Change in volume per atom and distance to the site's neighbours computed for point defects in crystals that contain carbon

This table holds change in volume per atom and distance to the site's neighbours for 7 point defects in crystals that contain carbon, each obtained from MACE-MPA-0 calculations run in MACE 0.3.16.

```
crystal    crystal structure                      defect  change in volume (%)  mean distance to neighbours (Å)
Th3B2C3                 P2/m   O-doped, cell of 32 atoms                 -1.07                           1.3435
ZrC                rock salt   O-doped, cell of 32 atoms                 -0.45                           2.4134
Si2SnC3                   Cm  Al-doped, cell of 24 atoms                  1.17                           2.0442
Si5SnC6                   Cm                     8.33% B                  1.52                           2.0129
Ti2C                   Fd-3m                       25% B                  1.81                           2.1676
Zr2Hf2C3N               R-3m  Cl-doped, cell of 32 atoms                  1.91                           2.5179
Zr2Hf2CN3                R3m  Se-doped, cell of 32 atoms                  3.62                           2.5257
```

Where the distance to the site's neighbours is larger, the change in volume per atom is usually larger too. O-doped ZrC and Si5SnC6 with 8.33% B go against this: O-doped ZrC has the larger distance to the site's neighbours (2.4134 Å against 2.0129 Å), yet its change in volume per atom is smaller, -0.45 % against 1.52 %. Of all entries, Se-doped Zr2Hf2CN3 reaches the largest change in volume per atom (3.62 %), while O-doped Th3B2C3 has the smallest (-1.07 %).